# Calculated maximum atomic spin moments for crystals of 5 elements

I ran r2SCAN calculations in the unnamed plane-wave code for 7 crystals of 5 elements and collected their maximum atomic spin moments in the table below. All structures used here had already been relaxed with PBE. Unlike the calculated columns, the mean atomic mass needs nothing beyond the formula.

| crystal | mean atomic mass (u) | max. spin moment of an atom (μB) |
|---|---|---|
| MnFe2CoNi2Pt2 (C2/m) | 92 | 3.721 |
| MnFeCo2Ni2Pt2 (P4/mmm) | 92 | 3.666 |
| InFeCo4NiSb (R-3m) | 73 | 3.142 |
| InFeCo4NiSb (R3m) | 73 | 3.118 |
| BaSrZrMnO6 (Pmmm) | 47 | 2.542 |
| TiAl2GaSb2As2 (P-4m2) | 71 | 0.810 |
| V4Co2Ni2Si3Ge (Fmm2) | 50 | 0.787 |

Of all entries, MnFe2CoNi2Pt2 shows the largest maximum atomic spin moment (3.721 μB), while V4Co2Ni2Si3Ge shows the smallest maximum atomic spin moment (0.787 μB). Sorting the table by mean atomic mass puts most crystals in a similar order by maximum atomic spin moment, so a higher mean atomic mass usually means a larger maximum atomic spin moment. Not every crystal fits. Compared with BaSrZrMnO6, TiAl2GaSb2As2 has a higher mean atomic mass (71 u versus 47 u) but a smaller maximum atomic spin moment (0.810 μB versus 2.542 μB). I split the table into the 4 crystals that contain iron and the remainder. The mean maximum atomic spin moment is 3.412 μB in the first group and 1.380 μB in the second.